The values in the table below are the elastic constant C13 and elastic constant C44 of 10 crystals that contain palladium, calculated with MEAM using LAMMPS.

```
crystal	structure	C13 (GPa)	C44 (GPa)
Co3Pd2	R-3m	202.3	113
Co7Pd3	P3m1	173.2	102
Pd4Mo	I4/m	191.3	87
Co6Pd	P-3m1	142.1	82
Cu4Pd	I4/m	138.9	79
Ni6Pd	R-3	110.3	69
NiPd	WC type	115.4	52
Ni3Pd4	R-3m	128.4	52
FePd	P3m1	117.8	32
FePd	R-3m	114.7	31
```

The elastic constant C44 and the elastic constant C13 broadly go together here, so that a higher elastic constant C44 usually comes with a higher elastic constant C13. An example that does not follow the pattern is Ni6Pd, whose elastic constant C44 of 69 GPa exceeds the 32 GPa of FePd (P3m1), while the elastic constant C13 of Ni6Pd (110.3 GPa) is lower than that of FePd (P3m1) (117.8 GPa). Among the crystals that contain cobalt, of which there are 3, the mean elastic constant C13 comes to 172.5 GPa. The other crystals have a mean of 131.0 GPa.